### Table of density and volume per atom for crystals that contain molybdenum

The density and volume per atom of 18 crystals that contain molybdenum are given below. These values come from calculations with HSE12s in the unnamed code. Note on the mass column: it comes from the formula alone, not from the calculations.

```
crystal              mean atomic mass (u)  density (g/cm³)  volume per atom (Å³)
TiTaMo4 (Cmmm)                      102.1            10.74                  15.8
MoSi2 (I4/mmm)                       50.7             6.40                  13.1
NbMo2Si6 (C222)                      50.4             6.20                  13.5
Nb2CrMo3 (R-3m)                      87.6             9.08                  16.0
VNi4Mo (Pmmn)                        63.6             9.33                  11.3
NbMoAs4 (P2/m)                       81.4             7.91                  17.1
TiMo3N4 (P-3m1)                      49.0             8.48                   9.6
TaWMo4 (Cmmm)                       124.8            13.13                  15.8
InMo3 (P4/mmm)                      100.7             9.94                  16.8
Nb2Cr3Mo (R-3m)                      73.0             8.46                  14.3
TaMo3N4 (P-3m1)                      65.6            11.02                   9.9
Ni2Mo (Immm)                         71.1            10.05                  11.8
Mo2C (P-31m)                         68.0             9.33                  12.1
VMo3N4 (P-3m1)                       49.4             8.75                   9.4
MoP2 (Cmc2_1)                        52.6             6.10                  14.3
RuMoGe (P-6m2)                       89.9            10.56                  14.1
NbMo2 (cubic Laves)                  94.9             9.39                  16.8
WMo3N4 (P-3m1)                       66.0            11.27                   9.7
```

Next we compare the volume per atom with the mean atomic mass. Crystals with a larger volume per atom mostly have a higher mean atomic mass as well. An example against the trend is NbMo2Si6 compared with WMo3N4. With 13.5 Å³ against 9.7 Å³, NbMo2Si6 has the larger volume per atom. Its mean atomic mass, however, is lower: 50.4 u against 66.0 u.

Of all the crystals, NbMoAs4 has the largest volume per atom, with 17.1 Å³. At the other end stands VMo3N4, with 9.4 Å³. We now average the volume per atom over two groups. For the 4 crystals that contain nitrogen, the mean is 9.7 Å³. For all others it is 14.5 Å³. The volume per atom hardly separates Nb2CrMo3 from TaWMo4: 16.0 Å³ against 15.8 Å³. The mean atomic mass separates them clearly: 87.6 u against 124.8 u.